A comparison of ionisation energy, minimum direct gap and electron affinity across films with (001) faces

For 10 films with (001) faces, we collect here the ionisation energy, minimum direct gap and electron affinity as obtained from WC calculations carried out in GPAW. Before these calculations, the crystal structures had been relaxed with PBE.

```
crystal       crystal structure              film  ionisation energy (eV)  minimum direct gap (eV)  electron affinity (eV)
MgTi2O5(001)               Cmcm            15.2 Å                    6.17                    2.436                   4.170
BiS2(001)                  C2/m             4.4 Å                    5.42                    1.511                   3.982
PbSe(001)             rock salt            15.5 Å                    4.60                    0.669                   3.948
SiO2(001)              P4_12_12             8.9 Å                    7.88                    4.006                   3.907
Si(001)                 diamond  10.9 Å, H-capped                    5.00                    1.115                   3.884
TaAlO4(001)                C2/m            12.4 Å                    6.90                    3.926                   3.075
BiF3(001)                  Pnma             7.6 Å                    7.33                    4.271                   3.074
LiAlO2(001)            P4_12_12             4.7 Å                    6.08                    3.520                   2.558
MgF2(001)                rutile             7.7 Å                    7.80                    6.064                   1.757
KNaSe(001)                 Pnma             8.8 Å                    3.33                    1.819                   1.508
```

In terms of minimum direct gap, the table spans from PbSe(001), at 0.669 eV, up to MgF2(001), at 6.064 eV. On the whole, the ionisation energy is higher where the minimum direct gap is larger, although the trend is not strict. Not every pair follows this pattern. Although KNaSe(001) has a larger minimum direct gap than Si(001), 1.819 eV versus 1.115 eV, its ionisation energy of 3.33 eV is lower than that of Si(001), which is 5.00 eV.